For 10 point defects in crystals that contain oxygen, maximum gap near the Fermi level and maximum atomic spin moment were calculated with SCAN using GPAW. The results are given below. Atomic positions and cell parameters were taken from a preceding PBEsol relaxation.

```
crystal    crystal structure                                      defect  max. gap near the Fermi level (eV)  max. spin moment of an atom (μB)
Ba4Ta2O9              P6_3/m  Ba vacancy (site 3 of 3), cell of 29 atoms                                4.57                              0.16
HfSi3O8                 C2/m                                     12.5% N                                2.32                              0.30
Zr2TiGeO8                 Cm                                     12.5% N                                1.98                              0.29
GaInO3                   R3c                                      25% Cd                                1.93                              0.10
VPO5                    C2/m                 V vacancy, cell of 27 atoms                                1.62                              0.18
SrTiO3      cubic perovskite                                       25% V                                1.58                              0.79
ZnCdGe2O6                 R3  Ge vacancy (site 2 of 2), cell of 39 atoms                                1.52                              0.38
MgZn4O5                  R3m  Zn vacancy (site 4 of 4), cell of 29 atoms                                1.44                              0.26
MnGeO3                   R-3                  In-doped, cell of 40 atoms                                1.17                              4.40
Ba2MnMoO6              Fm-3m                                     16.7% N                                0.55                              3.52
```

Maximum atomic spin moment and maximum gap near the Fermi level tend to move in opposite directions in this table. Compare HfSi3O8 with 12.5% N (maximum atomic spin moment 0.30 μB, maximum gap near the Fermi level 2.32 eV) with the V vacancy in VPO5 (maximum atomic spin moment 0.18 μB, maximum gap near the Fermi level 1.62 eV). Here the crystal with the larger maximum atomic spin moment has the larger maximum gap near the Fermi level. The largest maximum gap near the Fermi level in the table belongs to the Ba vacancy in Ba4Ta2O9 (4.57 eV), the smallest to Ba2MnMoO6 with 16.7% N (0.55 eV).